This table gives the maximum atomic spin moment and density of states near the Fermi level of 13 films with (11-20) faces. The figures were calculated, using PBEsol within VASP 6.6.1.

| crystal | crystal structure | film | max. spin moment of an atom (μB) | DOS within 0.2 eV of the Fermi level (states/eV per atom) |
|---|---|---|---|---|
| AlCo(11-20) | R-3m | 8.0 Å | 1.072 | 0.9 |
| Fe2Si(11-20) | P-3m1 | 7.8 Å | 2.442 | 1.0 |
| CoNi(11-20) | WC type | 7.3 Å | 1.905 | 1.4 |
| MnPdTe2(11-20) | P-3m1 | 8.3 Å | 3.539 | 0.5 |
| CoCu3(11-20) | R-3m | 5.0 Å | 1.773 | 0.7 |
| Ti3V10Mo2C10(11-20) | – | 7 Å, Mo at the surface | 0.374 | 0.7 |
| FePd(11-20) | R-3m | 6.7 Å | 3.043 | 0.9 |
| CoCu2Ag(11-20) | P-6m2 | 6.5 Å | 1.757 | 0.7 |
| TiN(11-20) | – | 7 Å, Ti at the surface | 0.308 | 0.6 |
| CoCuPt(11-20) | P3m1 | 6.6 Å | 1.914 | 1.1 |
| Ni2Pd(11-20) | P-3m1 | 5.2 Å | 0.847 | 1.9 |
| NiPd(11-20) | R-3m | 9.3 Å | 0.882 | 1.6 |
| CoNiPd(11-20) | P3m1 | 3.9 Å | 2.015 | 1.4 |

Across the table, the maximum atomic spin moment does not follow the density of states near the Fermi level in any clear way. Of the crystals listed, MnPdTe2(11-20) has the largest maximum atomic spin moment (3.539 μB) and TiN(11-20) the smallest (0.308 μB).